Mean nearest-neighbour distance, band gap and density of crystals that contain magnesium

Tabulated are calculated mean nearest-neighbour distance, band gap and density (PBE, GPAW) for 10 crystals that contain magnesium.

```
crystal      structure  mean nearest-neighbour distance (Å)  band gap (eV)  density (g/cm³)
Sr2CaMgF8       I4/mmm                               2.3292            6.2              3.8
MgZr2ZnO6           R3                               2.0408            4.3              5.2
MgO           P4_2/mnm                               1.9720            3.4              2.6
CaMgPI             R3m                               2.8279            1.9              3.4
MgCd2S3           Imm2                               2.4976            1.7              3.8
Mg3CdTe3S         Pmm2                               2.6610            1.4              4.0
Mg3Pb3Se4S2       P4mm                               2.7263            1.0              5.9
MgCd5Te3S3          Pm                               2.6186            0.6              4.9
SrMg            P4/mmm                               3.6249            0.0              2.5
Mg2ZnPd        Heusler                               2.7958            0.0              5.4
```

Where the band gap is larger, the mean nearest-neighbour distance is usually smaller. One departure: CaMgPI exceeds MgCd5Te3S3 in band gap (1.9 eV against 0.6 eV), while its mean nearest-neighbour distance of 2.8279 Å is larger than the 2.6186 Å of MgCd5Te3S3.